Effective electron mass, volume per atom and formation energy of crystals that contain silver

Calculated values of effective electron mass, volume per atom and formation energy are given for 9 crystals that contain silver. The calculations used PBE in VASP.

```json
[
  {"crystal": "RbAgO", "structure": "I4/mmm", "electron mass (mₑ)": 0.55, "volume per atom (Å³)": 25.61, "formation energy (eV/atom)": -0.80},
  {"crystal": "NaAgO", "structure": "I4/mmm", "electron mass (mₑ)": 0.53, "volume per atom (Å³)": 17.86, "formation energy (eV/atom)": -0.84},
  {"crystal": "Cu3AgBr4", "structure": "P-43m", "electron mass (mₑ)": 0.13, "volume per atom (Å³)": 25.26, "formation energy (eV/atom)": -0.34},
  {"crystal": "Ag6TeSI2", "structure": "C2", "electron mass (mₑ)": 0.09, "volume per atom (Å³)": 26.88, "formation energy (eV/atom)": -0.13},
  {"crystal": "SrZrAg2Te4", "structure": "Cmm2", "electron mass (mₑ)": 0.54, "volume per atom (Å³)": 32.84, "formation energy (eV/atom)": -0.73},
  {"crystal": "AgBiO2", "structure": "C2/c", "electron mass (mₑ)": 0.47, "volume per atom (Å³)": 16.40, "formation energy (eV/atom)": -0.71},
  {"crystal": "Li3Ag2F5", "structure": "Immm", "electron mass (mₑ)": 0.58, "volume per atom (Å³)": 12.08, "formation energy (eV/atom)": -2.06},
  {"crystal": "NaAg3I4", "structure": "P-43m", "electron mass (mₑ)": 0.23, "volume per atom (Å³)": 38.40, "formation energy (eV/atom)": -0.60},
  {"crystal": "NaAgGeO3", "structure": "Pmm2", "electron mass (mₑ)": 0.32, "volume per atom (Å³)": 14.88, "formation energy (eV/atom)": -1.22}
]
```

Values of volume per atom range from 12.08 Å³ for Li3Ag2F5 to 38.40 Å³ for NaAg3I4. The volume per atom and the formation energy broadly move together: crystals with a larger volume per atom generally have a higher formation energy. SrZrAg2Te4 and Cu3AgBr4 run against this: SrZrAg2Te4 has the larger volume per atom (32.84 Å³ against 25.26 Å³), yet its formation energy is lower, −0.73 eV/atom against −0.34 eV/atom. Another exception is RbAgO. Although it has a larger volume per atom than AgBiO2 (25.61 Å³ compared with 16.40 Å³), its formation energy of −0.80 eV/atom is lower than the −0.71 eV/atom found for AgBiO2. The 4 crystals that contain oxygen have a mean volume per atom of 18.69 Å³, against 27.09 Å³ for the others.